## A table of density of states near the Fermi level, surface energy and work function for films with (100) faces

The following table gives calculated values for the density of states near the Fermi level, surface energy and work function of 9 films with (100) faces. The calculations were carried out in VASP with PBE.

<table>
<tr><th>crystal</th><th>crystal structure</th><th>film</th><th>DOS within 0.2 eV of the Fermi level (states/eV per atom)</th><th>surface energy (J/m²)</th><th>work function (eV)</th></tr>
<tr><td>IrWO4(100)</td><td>Cmmm</td><td>6.6 Å</td><td>0.6</td><td>1.393</td><td>5.7</td></tr>
<tr><td>PdSi(100)</td><td>Pnma</td><td>11.1 Å</td><td>0.4</td><td>1.492</td><td>4.8</td></tr>
<tr><td>Al4CuRh(100)</td><td>I422</td><td>12.1 Å</td><td>0.4</td><td>1.481</td><td>4.3</td></tr>
<tr><td>NbMoSi4(100)</td><td>Cmmm</td><td>4.6 Å</td><td>0.7</td><td>1.925</td><td>4.2</td></tr>
<tr><td>YCoCuP2(100)</td><td>I-4m2</td><td>5.8 Å</td><td>0.7</td><td>1.443</td><td>4.1</td></tr>
<tr><td>Al4CuRu(100)</td><td>P4/nmm</td><td>8.3 Å</td><td>0.4</td><td>1.249</td><td>4.1</td></tr>
<tr><td>W2Mo(100)</td><td>C2/m</td><td>4.8 Å</td><td>1.9</td><td>3.789</td><td>4.1</td></tr>
<tr><td>TiCu(100)</td><td>P4/nmm</td><td>6.3 Å</td><td>1.1</td><td>2.008</td><td>3.6</td></tr>
<tr><td>La4BiSb(100)</td><td>I4mm</td><td>7.0 Å</td><td>1.5</td><td>0.772</td><td>2.8</td></tr>
</table>

There is a general tendency for the work function to be smaller where the density of states near the Fermi level is higher. Not every crystal fits this picture. For IrWO4(100) the density of states near the Fermi level is 0.6 states/eV per atom, which is higher than the 0.4 states/eV per atom of Al4CuRh(100), but for Al4CuRh(100) the work function is 4.3 eV, and that of IrWO4(100), 5.7 eV, is larger.